## Calculated density of states near the Fermi level and defect formation energy for point defects in crystals that contain iron

The table below lists the density of states near the Fermi level and defect formation energy of 14 point defects in crystals that contain iron, all calculated with PBEsol in Quantum ESPRESSO.

| crystal | crystal structure | defect | DOS within 0.4 eV of the Fermi level (states/eV per atom) | defect formation energy (eV) |
|---|---|---|---|---|
| LaFe4P12 | Im-3 | P vacancy, cell of 33 atoms | 0.25 | 3.4 |
| FePtSi4 | R-3m | Si interstitial, cell of 25 atoms | 0.32 | 2.2 |
| Li3FeN2 | Ibam | Li-on-Fe antisite, cell of 24 atoms | 0.33 | 0.3 |
| GeFe2O4 | spinel | O vacancy, cell of 27 atoms | 0.35 | 2.8 |
| BaAl9FeNi | P-6m2 | Fe-on-Al antisite (next to 8 Al and 2 Fe), cell of 24 atoms | 0.39 | 1.3 |
| VAlFe2 | Heusler | V-on-Fe antisite, cell of 32 atoms | 0.41 | 1.4 |
| Li2FeNiO4 | I-4m2 | Ni-on-Fe antisite, cell of 32 atoms | 0.47 | 1.1 |
| Li2Fe2CS | P4mm | O interstitial, cell of 25 atoms | 0.49 | -0.1 |
| CaFe2AsP | I4mm | P-on-As antisite, cell of 25 atoms | 0.53 | -0.9 |
| AlFe3H | Pm-3m | Fe vacancy, cell of 39 atoms | 0.71 | 1.2 |
| HfFeGe | P-62m | Ge vacancy (next to 6 Fe and 3 Hf), cell of 26 atoms | 0.71 | 2.5 |
| Fe | bcc | H interstitial, cell of 33 atoms | 0.85 | 0.1 |
| Fe3Ge | Cu3Au type | N interstitial, cell of 33 atoms | 0.95 | -0.3 |
| FeNi | WC type | Ni-on-Fe antisite, cell of 36 atoms | 0.97 | -0.2 |

Looking down the columns, crystals with a higher defect formation energy usually show a lower density of states near the Fermi level. Compare the Ge vacancy in HfFeGe with the Li-on-Fe antisite in Li3FeN2. Although the Ge vacancy in HfFeGe has the higher defect formation energy, 2.5 eV against 0.3 eV, its density of states near the Fermi level of 0.71 states/eV per atom is higher than that of the Li-on-Fe antisite in Li3FeN2, 0.33 states/eV per atom.

The defects are neutral, and their energies are for atoms exchanged with the pure elements.